We calculated the surface energy, mean nearest-neighbour distance and band gap of 9 films that contain sulfur with PBE, using GPAW 26.7.0, and the results are given below.

```json
[
  {"crystal": "Ti4CS(100)", "crystal structure": "I-4m2", "film": "4.5 Å", "surface energy (J/m²)": 1.0, "mean nearest-neighbour distance (Å)": 2.16, "band gap (eV)": 0.00},
  {"crystal": "MnS2(001)", "crystal structure": "Pa-3", "film": "5.5 Å", "surface energy (J/m²)": 0.6, "mean nearest-neighbour distance (Å)": 2.25, "band gap (eV)": 0.00},
  {"crystal": "LiCrSeS(11-20)", "crystal structure": "R3m", "film": "3.6 Å", "surface energy (J/m²)": 0.5, "mean nearest-neighbour distance (Å)": 2.35, "band gap (eV)": 0.00},
  {"crystal": "TiSnS4(110)", "crystal structure": "Imma", "film": "7.6 Å", "surface energy (J/m²)": 0.3, "mean nearest-neighbour distance (Å)": 2.40, "band gap (eV)": 0.63},
  {"crystal": "TaS(11-20)", "crystal structure": "WC type", "film": "4.9 Å", "surface energy (J/m²)": 0.9, "mean nearest-neighbour distance (Å)": 2.50, "band gap (eV)": 0.00},
  {"crystal": "TaInS2(11-20)", "crystal structure": "P-6m2", "film": "5.0 Å", "surface energy (J/m²)": 1.0, "mean nearest-neighbour distance (Å)": 2.54, "band gap (eV)": 0.00},
  {"crystal": "SnS(010)", "crystal structure": "Pnma", "film": "10.1 Å", "surface energy (J/m²)": 0.4, "mean nearest-neighbour distance (Å)": 2.56, "band gap (eV)": 0.93},
  {"crystal": "In2SeS2(100)", "crystal structure": "C2", "film": "4.9 Å", "surface energy (J/m²)": 0.3, "mean nearest-neighbour distance (Å)": 2.61, "band gap (eV)": 0.75},
  {"crystal": "Ge4SnTe4S(010)", "crystal structure": "Cm", "film": "8.4 Å", "surface energy (J/m²)": 0.2, "mean nearest-neighbour distance (Å)": 2.71, "band gap (eV)": 0.81}
]
```

The mean surface energy was 0.3 J/m² for the 3 crystals that contain tin, against 0.7 J/m² for the rest. Crystals with a higher surface energy mostly had a smaller band gap. One exception was SnS(010): its surface energy was higher than that of TiSnS4(110) (0.4 J/m² against 0.3 J/m²), yet its band gap was larger (0.93 eV against 0.63 eV).